Using GPAW 26.7.0 and rSCAN, the electron affinity, minimum direct gap and ionisation energy were calculated for 14 films with (11-20) faces. The results are tabulated below. The geometries were taken from an earlier relaxation performed with PBE.

| crystal | crystal structure | film | electron affinity (eV) | minimum direct gap (eV) | ionisation energy (eV) |
|---|---|---|---|---|---|
| AlBN2(11-20) | R3m | 8.6 Å | 2.3 | 3.01 | 5.31 |
| AlN(11-20) | – | 11 Å, Al at the surface | 2.6 | 3.46 | 6.07 |
| Cd2TeS(11-20) | R3m | 4.4 Å | 3.6 | 2.36 | 6.00 |
| Al5In2N7(11-20) | – | 11 Å, In at the surface | 3.7 | 1.64 | 5.28 |
| AlP(11-20) | wurtzite | 11.7 Å | 3.9 | 2.19 | 6.10 |
| GaCuTe2(11-20) | R-3m | 4.0 Å | 3.9 | 1.70 | 5.42 |
| ZnCdSe2(11-20) | R3m | 6.3 Å | 4.0 | 2.00 | 6.01 |
| AlB2SbP2(11-20) | P3m1 | 3.6 Å | 4.1 | 1.55 | 5.57 |
| AlGa2SbP2(11-20) | P3m1 | 8.1 Å | 4.1 | 1.50 | 5.34 |
| GaAlSb2(11-20) | R3m | 11.0 Å | 4.1 | 0.86 | 4.96 |
| SnGeSiC(11-20) | R3m | 7.5 Å | 4.4 | 0.43 | 4.73 |
| InBP2(11-20) | R3m | 7.4 Å | 4.5 | 0.96 | 5.22 |
| Ga2AsN(11-20) | P3m1 | 7.3 Å | 4.5 | 0.76 | 5.26 |
| AlGaAsN(11-20) | P3m1 | 7.2 Å | 4.6 | 0.72 | 5.30 |

The largest electron affinity in the table belongs to AlGaAsN(11-20) (4.6 eV), and the smallest to AlBN2(11-20) (2.3 eV). In general, the minimum direct gap falls as the electron affinity rises, though not in every case. A case that does not fit is the comparison of ZnCdSe2(11-20) (electron affinity 4.0 eV, minimum direct gap 2.00 eV) with Al5In2N7(11-20) (electron affinity 3.7 eV, minimum direct gap 1.64 eV), where the larger electron affinity is accompanied by a larger minimum direct gap.